The formation energy and mean nearest-neighbour distance given here for 9 crystals of space group P-42m were obtained by calculation, using PET-OMat-S as implemented in UPET 0.3.1.

```
crystal       formation energy (eV/atom)  mean nearest-neighbour distance (Å)
Al5Ga3Au4                          −0.37                               2.6229
SrLiAl2InP4                        −0.54                               2.4814
Al4SbAs2P                          −0.40                               2.4738
Ag2AuAsS4                           0.00                               2.3692
MgCdCu4Sn2S8                       −0.52                               2.3646
Si5SnC2                             0.38                               2.1122
B4SbAs2P                            0.07                               2.0656
Ti4H5                              −0.41                               1.8856
AlGa2BN4                           −0.73                               1.7558
```

Of all crystals in the table, Si5SnC2 has the highest formation energy (0.38 eV/atom) and AlGa2BN4 the lowest (−0.73 eV/atom). There is no clear connection between the mean nearest-neighbour distance and the formation energy among these crystals. Ag2AuAsS4 and MgCdCu4Sn2S8 are a useful pair to compare. Their mean nearest-neighbour distance is nearly equal, 2.3692 Å and 2.3646 Å, while the formation energy differs clearly, 0.00 eV/atom and −0.52 eV/atom.

The calculations say nothing about whether all of these crystals can be made, and a few of them exist only on paper.